The following data cover 9 crystals that contain lutetium. Their band gap, density and mean nearest-neighbour distance were calculated with PBE+D3(BJ), using CP2K 2026.2. Unlike the other values, the mean atomic mass is fixed by the formula and was not calculated.

| crystal | structure | mean atomic mass (u) | band gap (eV) | density (g/cm³) | mean nearest-neighbour distance (Å) |
|---|---|---|---|---|---|
| Lu2MgS4 | spinel | 72 | 1.74 | 5.152 | 2.529 |
| KLuSn2O6 | P4/mmm | 55 | 0.97 | 6.832 | 2.185 |
| LuBiS2O | P4/nmm | 93 | 0.86 | 7.441 | 2.462 |
| Lu4MgHgS8 | F-43m | 84 | 0.82 | 5.944 | 2.560 |
| LuAgSeS | I4_1md | 98 | 0.78 | 7.507 | 2.675 |
| LuGaSn | Imma | 121 | 0.00 | 8.884 | 2.860 |
| NaLuBiI | P4/mmm | 133 | 0.00 | 7.360 | 3.076 |
| LuTe | rock salt | 151 | 0.00 | 9.412 | 2.988 |
| LuS | rock salt | 104 | 0.00 | 9.149 | 2.658 |

Crystals with a higher mean atomic mass tend to have a larger mean nearest-neighbour distance as well. Compare LuBiS2O with Lu2MgS4: the mean atomic mass is 93 u for LuBiS2O and 72 u for Lu2MgS4, so higher for LuBiS2O, whereas the mean nearest-neighbour distance of LuBiS2O, 2.462 Å, is smaller than that of Lu2MgS4, 2.529 Å. The largest mean nearest-neighbour distance in the table belongs to NaLuBiI, at 3.076 Å, and the smallest to KLuSn2O6, at 2.185 Å.